## Change in volume per atom, distance to the site's neighbours and substitution energy of point defects in crystals that contain germanium

This table presents the change in volume per atom, distance to the site's neighbours and substitution energy of 10 point defects in crystals that contain germanium. The values were computed with SevenNet-0 using SevenNet.

```
crystal    crystal structure                      defect  change in volume (%)  mean distance to neighbours (Å)  substitution energy (eV)
MoSiGe                  I4mm  Mn-doped, cell of 27 atoms                  -0.9                            2.611                     1.117
SiGe5                   P3m1   P-doped, cell of 36 atoms                  -0.1                            2.443                     0.059
Si3GeO8                 Cmmm   N-doped, cell of 48 atoms                   0.3                            1.848                     4.798
GePb             zinc blende  As-doped, cell of 32 atoms                   0.5                            2.812                    -0.462
NiPtSiGe                  Pm  Ga-doped, cell of 32 atoms                   0.7                            2.724                     1.414
Si7Ge                   P3m1  Sb-doped, cell of 32 atoms                   1.1                            2.561                     0.485
Si3GeSnC3               P3m1  In-doped, cell of 32 atoms                   1.1                            2.864                     0.230
Si2GeO6                   C2  Al-doped, cell of 36 atoms                   1.8                            1.752                     1.792
BaGeB2O6                 R-3   P-doped, cell of 40 atoms                   3.3                            1.848                     5.833
Si5GeN8                 R-3m  Ce-doped, cell of 56 atoms                   3.6                            2.129                     0.572
```

Among the crystals in the table, P-doped BaGeB2O6 has the highest substitution energy, at 5.833 eV, while As-doped GePb has the lowest, at -0.462 eV. A larger distance to the site's neighbours is usually accompanied by a lower substitution energy in this table. An exception is Ga-doped NiPtSiGe compared with P-doped SiGe5. Its distance to the site's neighbours is larger: 2.724 Å versus 2.443 Å. Its substitution energy is higher: 1.414 eV versus 0.059 eV. A mean substitution energy of 4.141 eV is found for the 3 entries that contain oxygen, against 0.488 eV for the rest of the table.

Only neutral defects are treated, and the energies assume that atoms are exchanged with the pure elements.